The table lists the ionisation energy, electron affinity and minimum direct gap of 10 films that contain zinc, all calculated with vdW-DF-cx in SIESTA 5.4.2. A prior relaxation with PBE supplies the crystal structures for these calculations.

```
crystal             crystal structure                     film  ionisation energy (eV)  electron affinity (eV)  minimum direct gap (eV)
ZnBe3Te2S2(11-20)                 R3m                    3.8 Å                     6.1                     2.8                     3.28
MgZn2Te3(11-20)                  P3m1                    6.7 Å                     5.4                     3.2                     2.18
MgZn4CdO6(010)                     Cm                    5.0 Å                     6.4                     4.4                     1.98
Zn2CdHgS4(11-20)                 P3m1                    8.0 Å                     5.8                     4.0                     1.89
Mg4ZnS5(100)                     C2/m                   10.6 Å                     4.8                     3.5                     1.28
ZnSiN2(11-20)                     R3m                    7.6 Å                     5.5                     4.2                     1.25
Ca2Zn3CdSb4(10-11)                  –  14 Å, Cd at the surface                     3.9                     3.4                     0.62
CaZn2Sb2(10-11)                     –  14 Å, Zn at the surface                     3.9                     3.5                     0.59
Ca2MgZn3Sb4(10-11)                  –  14 Å, Mg at the surface                     3.3                     2.8                     0.56
Ca2Zn3SnSb4(10-11)                  –  14 Å, Sn at the surface                     3.6                     3.1                     0.49
```

ZnBe3Te2S2(11-20) has the largest minimum direct gap in the table, 3.28 eV, and Ca2Zn3SnSb4(10-11) the smallest, 0.49 eV. A higher ionisation energy usually goes with a larger minimum direct gap, although the trend is not strict. Zn2CdHgS4(11-20) and MgZn2Te3(11-20) run against this trend: Zn2CdHgS4(11-20) has the higher ionisation energy (5.8 eV against 5.4 eV), yet its minimum direct gap is smaller, 1.89 eV against 2.18 eV. A mean minimum direct gap of 0.56 eV characterizes the 4 crystals that contain calcium, while the remaining crystals average 1.98 eV.